Volume per atom, density, band gap and formation energy of crystals of space group Amm2 that contain selenium, calculated values

For 10 crystals of space group Amm2 that contain selenium, the volume per atom, density, band gap and formation energy given below were calculated at the PBEsol level using the unnamed plane-wave code.

```
crystal       volume per atom (Å³)  density (g/cm³)  band gap (eV)  formation energy (eV/atom)
ScBi3Se2O4                  17.413              8.5            1.3                       -1.48
YBi3Se2O4                   17.905              8.7            1.5                       -1.55
Cr2TeSe                     19.269              6.7            0.0                       -0.06
Zn7HgTe2Se6                 24.427              5.9            0.6                       -0.53
Sn5PbSe2S4                  24.897              6.0            0.0                       -0.46
Nb6PbSe16                   25.377              5.8            0.0                       -0.45
Mg7ZnTe2Se6                 27.245              3.7            1.6                       -1.03
GaTlTeSe                    27.499              7.3            0.3                       -0.42
Mg7PbTe2Se6                 29.232              3.9            1.8                       -0.98
In8Ge2Sb4SeS                31.492              5.5            0.0                       -0.11
```

A larger volume per atom is, for the most part, accompanied by a lower density. The tendency does not hold for GaTlTeSe and Zn7HgTe2Se6. Although GaTlTeSe has a larger volume per atom (27.499 Å³, against 24.427 Å³ for Zn7HgTe2Se6), its density of 7.3 g/cm³ is higher than the 5.9 g/cm³ of Zn7HgTe2Se6. The atoms of GaTlTeSe are heavier on average than those of Zn7HgTe2Se6, at 120.2 u against 86.7 u. This accounts for the greater density of GaTlTeSe, even though each of its atoms occupies more volume.

Band gaps from PBEsol are, as a rule, smaller than the measured ones. Not all of the crystals considered here are necessarily obtainable, as calculations of this kind cannot show this. Some exist only as computed structures.